### Minimum direct gap, mean nearest-neighbour distance and lattice parameter c computed for crystals of space group P4mm that contain iodine

6 crystals of space group P4mm that contain iodine were calculated with PBE in GPAW. The table gives their minimum direct gap, mean nearest-neighbour distance and lattice parameter c.

```
crystal   minimum direct gap (eV)  mean nearest-neighbour distance (Å)  c (Å)
NaBiI2F2                    1.553                                 2.72  8.610
CsNaHI                      3.456                                 2.71  7.774
RbNaHI                      3.619                                 2.68  7.450
KNaHI                       3.727                                 2.65  7.167
RbNaICl                     3.830                                 2.98  7.561
KLiHI                       3.927                                 2.40  6.960
```

Where the minimum direct gap is larger, the lattice parameter c is usually smaller. Compare RbNaICl with RbNaHI: minimum direct gap 3.830 eV and 3.619 eV, lattice parameter c 7.561 Å and 7.450 Å. Here the larger minimum direct gap comes with the larger lattice parameter c. The lattice parameter c is largest for NaBiI2F2 at 8.610 Å and smallest for KLiHI at 6.960 Å.